## Table of formation energies for crystals that contain carbon

The table lists the formation energies of 8 crystals that contain carbon, calculated with PBE in SIESTA. The mean atomic mass is given by the composition alone and requires no calculation of the crystal.

| crystal | formation energy (eV/atom) | mean atomic mass (u) |
|---|---|---|
| Hf2C (rutile) | -0.6619 | 123.00 |
| W3P2C (R32) | -0.1445 | 104.25 |
| Ta5VC6 (P-3m1) | -0.6424 | 85.65 |
| Ta2VC3 (P-3m1) | -0.6109 | 74.81 |
| Ir2B3C (Pmn2_1) | 0.0888 | 71.48 |
| RuCS (Pmn2_1) | 0.2743 | 48.38 |
| WSi3C4 (P-43m) | 0.2490 | 39.52 |
| Al6P2C3 (R-3m) | -0.1434 | 23.62 |

On the whole, the mean atomic mass falls as the formation energy rises, though the trend admits exceptions. One departure from the trend concerns RuCS and Al6P2C3. The formation energy is 0.2743 eV/atom for RuCS and -0.1434 eV/atom for Al6P2C3, while the mean atomic mass is 48.38 u and 23.62 u respectively, so the mean atomic mass of RuCS is higher. Although their formation energy is almost equal (-0.1445 eV/atom for W3P2C, -0.1434 eV/atom for Al6P2C3), the two crystals differ markedly in mean atomic mass, with 104.25 u and 23.62 u. The formation energy ranges from -0.6619 eV/atom for Hf2C to 0.2743 eV/atom for RuCS.